# Crystals that contain tellurium: Debye temperature and minimum optical phonon frequency

The Debye temperature and minimum optical phonon frequency of 18 crystals that contain tellurium are given below. Each value is a calculated result. The calculations used MACE-MPA-0 in MACE.

```
crystal             elastic Debye temperature (K)  min. optical phonon at Γ (cm⁻¹)
TiAlAgTe4 (I-4)                               124                            32.06
AuSbTe2 (R3m)                                 133                            43.61
Bi2SbTe2S (P-3m1)                             134                            38.50
In4Te2SeS (Pm)                                137                            32.09
Hg4Te2SeS (P3m1)                              142                            19.67
CuBiTe2 (Pnma)                                144                            17.77
Cd4Hg2Te5S (P3m1)                             146                            15.53
CdPb4Te5 (C2/m)                               153                            31.59
Cd4Te2SeS (R3m)                               165                            23.20
MgTe (wurtzite)                               187                            36.45
Zn2CdTe3 (Cmc2_1)                             191                            36.96
Mg3Cd2Te2Se3 (R3m)                            194                            21.26
Pd2TeSe3 (P2_1)                               207                            54.50
Mg3Te2Se (P3m1)                               208                            32.01
Sr2CaTe3 (P-3m1)                              219                            61.36
MgZn5TeS5 (P3m1)                              264                            22.64
Zn5TeSeS3 (R3m)                               270                            32.62
Sr2CuTeO6 (Fm-3m)                             393                          -133.34
```

The Debye temperature and the minimum optical phonon frequency seem unrelated in this set. Sr2CaTe3 has the highest minimum optical phonon frequency in the table, at 61.36 cm⁻¹. Sr2CuTeO6 has the lowest, at -133.34 cm⁻¹. Read each negative frequency in the table as an imaginary one. Imaginary frequencies indicate that this arrangement of atoms is not stable.